Calculations with SIESTA 5.4.2 at the PBE level supply the mean nearest-neighbour distance and formation energy of the 8 crystals of space group P6_3/mmc assembled in the table. The column of mean atomic masses derives from the formulas and not from the calculations.

| crystal | mean nearest-neighbour distance (Å) | mean atomic mass (u) | formation energy (eV/atom) |
|---|---|---|---|
| Ca2Sn | 3.290 | 66.29 | −0.6889 |
| Ta2Ga | 2.705 | 143.87 | −0.1062 |
| Ca2Ge | 3.136 | 50.93 | −0.6291 |
| Re3Mo | 2.774 | 163.65 | 0.1273 |
| RbNiCl3 | 2.621 | 50.10 | −1.4510 |
| Ca2Si | 3.109 | 36.08 | −0.4728 |
| AlW4C3 | 2.230 | 99.80 | 0.1315 |
| LaIr3SiGe | 2.635 | 136.05 | −0.7581 |

At one end of the range of mean nearest-neighbour distances stands Ca2Sn with 3.290 Å, at the other AlW4C3 with 2.230 Å. Within this table, the mean nearest-neighbour distance and the mean atomic mass show no clear relation to each other. The mean nearest-neighbour distance climbs at each step through Ca2Si 3.109 Å, Ca2Ge 3.136 Å, Ca2Sn 3.290 Å, a series in which only one element moves down its group.